Elastic constant C11, Debye temperature and minimum direct gap of crystals of three elements

This table covers 7 crystals of three elements. Its columns give the elastic constant C11, Debye temperature and minimum direct gap. The numbers come from revPBE+D3(BJ) calculations run in SIESTA 5.4.2.

| crystal | structure | C11 (GPa) | elastic Debye temperature (K) | minimum direct gap (eV) |
|---|---|---|---|---|
| H4NF | P6_3mc | 41.64 | 345 | 6.8 |
| Rb2ICl | P4/mmm | 37.19 | 153 | 3.9 |
| Cd3Se2S | I-4m2 | 74.77 | 167 | 1.0 |
| ZnSiN2 | P3m1 | 308.83 | 643 | 0.9 |
| ZnSiN2 | R3m | 341.90 | 666 | 0.8 |
| Mg3Se2S | I-4m2 | 77.14 | 249 | 3.0 |
| Zn3Se2S | I-4m2 | 109.21 | 275 | 1.8 |

The elastic constant C11 and the Debye temperature tend to move together. Where the elastic constant C11 is higher, the Debye temperature is usually higher too. A few crystals may not follow this. Here is one exception. The elastic constant C11 of Mg3Se2S is 77.14 GPa, and that of H4NF is 41.64 GPa. So Mg3Se2S has the higher elastic constant C11. But the Debye temperature of Mg3Se2S is lower: 249 K, compared with 345 K for H4NF. Which crystal has the highest Debye temperature? The answer is ZnSiN2 (R3m), with 666 K. The lowest Debye temperature is found for Rb2ICl, with 153 K.